For 6 crystals that contain lead I calculated the effective electron mass, mean nearest-neighbour distance and effective hole mass with WC, using GPAW, and the following table sets out the results.

```
crystal,electron mass (mₑ),mean nearest-neighbour distance (Å),hole mass (mₑ)
HgPbTe2 (P6_3mc),0.1,2.89,0.43
NbRhPb (half-Heusler),0.2,2.69,0.43
Ba2TiPbO6 (Fm-3m),0.4,2.18,1.13
MgPbTeSe (P3m1),0.4,2.76,0.44
SiPb6O8 (F-43m),0.4,2.00,2.01
PbCl2 (rutile),0.6,2.87,1.13
```

As a rough rule, the larger the effective hole mass, the larger the effective electron mass, with some exceptions. Compare SiPb6O8 and PbCl2. The effective hole mass is 2.01 mₑ for SiPb6O8 and 1.13 mₑ for PbCl2, the effective electron mass 0.4 mₑ and 0.6 mₑ. Here the crystal with the larger effective hole mass has the smaller effective electron mass, contrary to the trend.